The table lists the density of states near the Fermi level and change in volume per atom of 14 point defects in crystals that contain nitrogen, as calculated with PBEsol in VASP.

| crystal | crystal structure | defect | DOS within 0.4 eV of the Fermi level (states/eV per atom) | change in volume (%) |
|---|---|---|---|---|
| ZrTiN2 | R-3m | Nb-doped, cell of 28 atoms | 0.395 | 0.74 |
| Ti2NbCN2 | Imm2 | 25% P | 0.381 | 10.12 |
| HfTiN2 | C2/m | 25% W | 0.367 | -2.02 |
| Ti2TaWN4 | P3m1 | 12.5% O | 0.406 | -0.04 |
| W2Mo3N5 | P-6m2 | 12.5% Hf | 0.503 | 0.61 |
| TiNbMo2N4 | P2/m | 25% W | 0.332 | 0.17 |
| ThN | rock salt | S-doped, cell of 32 atoms | 0.434 | 2.07 |
| AlGaAsN | P3m1 | 12.5% C | 0.108 | -0.72 |
| HfAlN | Pmn2_1 | 25% C | 0.185 | 0.28 |
| Hf2Ti2C3N | R3m | 8.33% B | 0.198 | 0.63 |
| Nb2Cr2CN | P4mm | Fe-doped, cell of 24 atoms | 0.506 | -0.25 |
| Ta3Nb5N8 | P3m1 | 12.5% C | 0.222 | 0.67 |
| Zr2NbN3 | P-3m1 | C-doped, cell of 24 atoms | 0.346 | 0.65 |
| TiN | rock salt | Lu-doped, cell of 32 atoms | 0.385 | 2.32 |

Among the crystals listed, the change in volume per atom is largest for Ti2NbCN2 with 25% P at 10.12 % and smallest for HfTiN2 with 25% W at -2.02 %. For these crystals, the change in volume per atom shows no clear dependence on the density of states near the Fermi level. The density of states near the Fermi level of Ti2NbCN2 with 25% P (0.381 states/eV per atom) is close to that of Lu-doped TiN (0.385 states/eV per atom), while the change in volume per atom differs markedly: 10.12 % against 2.32 %. For the 3 crystals that contain carbon, the change in volume per atom averages 3.50 %. The remaining crystals average 0.43 %.